**Maximum atomic spin moment and density of states near the Fermi level across point defects in crystals that contain platinum**

The table lists the maximum atomic spin moment and density of states near the Fermi level of 8 point defects in crystals that contain platinum, calculated with AM05 in VASP 6.6.1. Before these calculations, the crystal structures were relaxed with PBEsol.

```
crystal      crystal structure                      defect  max. spin moment of an atom (μB)  DOS within 0.4 eV of the Fermi level (states/eV per atom)
CuPt7                    Fm-3m  Co-doped, cell of 32 atoms                               2.2                                                       1.21
Ni7Pt                     C2/m                    14.3% Pd                               0.7                                                       1.51
Cu3Pt               Cu3Au type                      25% Fe                               2.8                                                       0.54
AlPt                     P2_13                    12.5% Mn                               3.1                                                       0.33
Ni3Pt                     Cmmm                    16.7% Cu                               0.7                                                       1.45
Fe2Co3Ni2Pt               Pmmm                      25% Mn                               3.1                                                       1.01
CoNiPt2                   Cmmm                      25% Fe                               3.0                                                       1.25
FeNi6Pt                  Fm-3m  Cu-doped, cell of 32 atoms                               2.9                                                       1.19
```

The highest density of states near the Fermi level in the table belongs to Ni7Pt with 14.3% Pd (1.51 states/eV per atom), the lowest to AlPt with 12.5% Mn (0.33 states/eV per atom). On the whole, entries whose maximum atomic spin moment is larger show a lower density of states near the Fermi level.

Despite a maximum atomic spin moment of 3.0 μB, larger than the 2.8 μB of Cu3Pt with 25% Fe, CoNiPt2 with 25% Fe has a density of states near the Fermi level of 1.25 states/eV per atom, which is higher than the 0.54 states/eV per atom of Cu3Pt with 25% Fe. Taken as a group, the 5 crystals that contain nickel have a mean density of states near the Fermi level of 1.28 states/eV per atom, while the others have one of 0.69 states/eV per atom.